**Table: formation energy and mean nearest-neighbour distance of crystals of space group P3m1**

We look at 15 crystals of space group P3m1. Their formation energy and mean nearest-neighbour distance were calculated with PBE. The code was VASP 6.6.1.

```
crystal      formation energy (eV/atom)  mean nearest-neighbour distance (Å)
Si2GeSnO8                       -2.0479                                1.660
WMoTeO9                         -1.5932                                1.906
Zn3SnO4                         -1.2700                                2.039
AlGa7N8                         -0.5828                                1.946
Al2GaBP4                        -0.3178                                2.230
Ta3Mo3C4                        -0.3079                                2.161
Ga8Sb3As2P3                     -0.2323                                2.483
AlIn2SbAs2                      -0.2138                                2.618
HfMo2SiC2                       -0.2133                                2.249
GaIn3Sb2As2                     -0.1668                                2.665
AlNiCu                          -0.1555                                2.490
GaInSbAs3                       -0.0173                                2.630
CuAgSn2                         -0.0033                                2.702
Ir3Mo7                           0.0404                                2.757
AlGa2Sb2N                        0.0898                                2.318
```

The largest mean nearest-neighbour distance in the table belongs to Ir3Mo7. The smallest belongs to Si2GeSnO8. Sort the crystals by formation energy. The mean nearest-neighbour distance then mostly rises along the list. So a higher formation energy tends to go with a larger mean nearest-neighbour distance. The tendency does not hold for AlGa2Sb2N and GaIn3Sb2As2. The formation energy is 0.0898 eV/atom for AlGa2Sb2N and -0.1668 eV/atom for GaIn3Sb2As2. The mean nearest-neighbour distance is 2.318 Å for AlGa2Sb2N and 2.665 Å for GaIn3Sb2As2, so smaller for AlGa2Sb2N.